Using GLLB-SC as implemented in GPAW 26.7.0, we computed the minimum direct gaps of 14 crystals of three elements, and the table shows them side by side. Before these calculations, the crystal structures were relaxed with PBE+D3(BJ). Unlike the other columns, the mean atomic mass comes straight from the formula rather than from the calculations.

```
crystal  structure  minimum direct gap (eV)  mean atomic mass (u)
WMoTe4        C2/m                      1.3                 131.7
MoTe4Br        P-1                      1.2                 114.4
W2Se3S        C2/m                      1.7                 106.1
W4SeS7          Pm                      1.8                  86.6
BiSbS3         R3m                      1.0                  85.4
Mo4Se7S         Cm                      1.5                  80.7
ZnGeBr6         R3                      2.6                  77.2
Sb4SeS5         Cm                      0.5                  72.6
Sn2SeS3         Cm                      1.7                  68.8
ZrBrN         Pmmn                      3.5                  61.7
Mo2SeS3         Cm                      1.8                  61.2
NbS2Cl2       C2/m                      2.3                  45.6
AlBN2        P-6m2                      5.3                  16.5
ScB7N8          Cm                      2.6                  14.5
```

In most rows, minimum direct gap and mean atomic mass pull in opposite directions: a larger minimum direct gap usually comes with a lower mean atomic mass. The rule does not hold for every pair. W2Se3S has a larger minimum direct gap than Sb4SeS5 (1.7 eV against 0.5 eV), yet a higher mean atomic mass (106.1 u against 72.6 u).